# Table of formation energy, mean nearest-neighbour distance and density for crystals that contain iron

The table below lists the calculated formation energy, mean nearest-neighbour distance and density of 11 crystals that contain iron, obtained with SevenNet-l3i5 in SevenNet 0.13.0. Unlike the other columns, the mean atomic mass comes from the chemical formula, not from the calculations.

\begin{tabular}{lrrrrr}
\hline
crystal & structure & formation energy (eV/atom) & mean nearest-neighbour distance (Å) & density (g/cm³) & mean atomic mass (u) \\
\hline
FeSnPb & Ima2 & 0.21 & 2.805 & 10.075 & 127.3 \\
FeIr3 & Cu3Au type & -0.01 & 2.693 & 19.010 & 158.1 \\
Cr3Fe3Ge2 & Amm2 & -0.07 & 2.452 & 8.133 & 58.6 \\
Fe3CoNi8 & Pmmm & -0.08 & 2.480 & 8.732 & 58.0 \\
Fe3Co2Ni & P4/mmm & -0.12 & 2.453 & 8.300 & 57.3 \\
Mn3FeAs4 & Pm & -0.30 & 2.355 & 7.652 & 65.0 \\
Fe5B2 & C2/c & -0.31 & 2.060 & 7.423 & 43.0 \\
FeCoB2 & I-4m2 & -0.40 & 1.963 & 7.122 & 34.1 \\
La4Mn3FeSi4 & I-42m & -0.55 & 2.600 & 6.093 & 74.1 \\
Gd2MnFeSi2 & P-4m2 & -0.60 & 2.551 & 7.287 & 80.2 \\
Mn3FeP4 & Pm & -0.65 & 2.252 & 6.057 & 43.1 \\
\hline
\end{tabular}

Formation energy and density tend to move together here, a higher formation energy mostly coming with a higher density. Compare FeSnPb with FeIr3. With 0.21 eV/atom against −0.01 eV/atom, FeSnPb has the higher formation energy, and still its density is lower: 10.075 g/cm³ against 19.010 g/cm³. Among the crystals, 4 contain manganese. Their mean formation energy is −0.53 eV/atom, while that of the others is −0.11 eV/atom.